Table of ionisation energy, electron affinity and minimum direct gap for films that contain silicon

The table below lists the ionisation energy, electron affinity and minimum direct gap of 6 films that contain silicon, all calculated with PBEsol+D3(BJ) in VASP 6.6.1. These calculations start from structures that had already been relaxed with PBEsol.

\begin{tabular}{lrrrrr}
\hline
crystal & crystal structure & film & ionisation energy (eV) & electron affinity (eV) & minimum direct gap (eV) \\
\hline
SiO2(110) & C222\_1 & 4.4 Å & 8.4 & 2.949 & 5.5 \\
Si2GeN4(100) & P2\_1/m & 13.5 Å & 6.9 & 5.686 & 1.8 \\
Si3N4(0001) & P6\_3/m & 7.3 Å & 5.8 & 3.973 & 1.9 \\
ZnSiN2(11-20) & P3m1 & 4.6 Å & 5.6 & 4.471 & 1.1 \\
SiGe2Pb(11-20) & R3m & 4.2 Å & 4.7 & 4.422 & 0.6 \\
SiGe3Sn2(010) & Cm & 8.4 Å, H-capped & 4.5 & 3.559 & 1.1 \\
\hline
\end{tabular}

Looking at the ionisation energy, the values span from 4.5 eV for SiGe3Sn2(010) to 8.4 eV for SiO2(110). Sorting the table by minimum direct gap shows the ionisation energy mostly rising with it, so crystals with a larger minimum direct gap usually have a higher ionisation energy. Si3N4(0001) and Si2GeN4(100) break the pattern: Si3N4(0001) has the larger minimum direct gap of the two (1.9 eV versus 1.8 eV), and still its ionisation energy (5.8 eV) is lower than that of Si2GeN4(100) (6.9 eV). Averaged over the 3 crystals that contain germanium, the ionisation energy is 5.4 eV, compared with 6.6 eV for the rest.